# Computed net spin moment per atom, work function and density of states near the Fermi level for films that contain manganese

Below are 15 films that contain manganese. Their net spin moment per atom, work function and density of states near the Fermi level were calculated with optB86b-vdW. The program was VASP. The crystal structures were relaxed beforehand with PBEsol.

```
crystal          crystal structure                    film  net moment per atom (μB)  work function (eV)  DOS within 0.2 eV of the Fermi level (states/eV per atom)
MnAu2(001)                  I4/mmm                  17.4 Å                     1.366                5.07                                                        0.4
MnFeCo2(010)                     –  8 Å, Mn at the surface                     2.263                5.01                                                        1.0
MnFeCoPt(110)                 P4mm                   8.0 Å                     2.134                4.99                                                        0.9
MnCo2Si(110)                     –  8 Å, Co at the surface                     1.093                4.98                                                        0.7
MnCoRhSi(110)                    –  8 Å, Rh at the surface                     1.048                4.91                                                        0.6
MnTe(11-20)               wurtzite                   6.6 Å                     2.459                4.86                                                        0.6
MnCo(110)                CsCl type                   4.0 Å                     1.891                4.86                                                        1.6
MnAl2Co(110)                     –  8 Å, Al at the surface                     0.652                4.85                                                        0.8
MnAlGe(100)                 P4/nmm                   7.7 Å                     0.757                4.71                                                        0.7
MnAl2FeGe2(100)                  –  8 Å, Fe at the surface                     0.651                4.67                                                        0.6
MnCrAl2Ge2(100)                  –  8 Å, Cr at the surface                     0.726                4.65                                                        0.6
Mn2Fe2Co(110)                 C2/m                  11.1 Å                     1.746                4.57                                                        1.5
MnAlCoSn(110)                    –  8 Å, Sn at the surface                     0.533                4.43                                                        0.7
MgMnGe(100)                 P4/nmm                   9.6 Å                     0.708                4.40                                                        0.7
HfMnAl2Ge2(100)                  –  8 Å, Hf at the surface                     0.370                3.70                                                        0.5
```

- The net spin moment per atom and the work function tend to rise together. There may be exceptions.
- Compare MnTe(11-20) with MnAu2(001). MnTe(11-20) has a net spin moment per atom of 2.459 μB, MnAu2(001) one of 1.366 μB. Still, MnTe(11-20) has a smaller work function, with 4.86 eV against 5.07 eV.
- The net spin moment per atom ranges from 0.370 μB for HfMnAl2Ge2(100) to 2.459 μB for MnTe(11-20).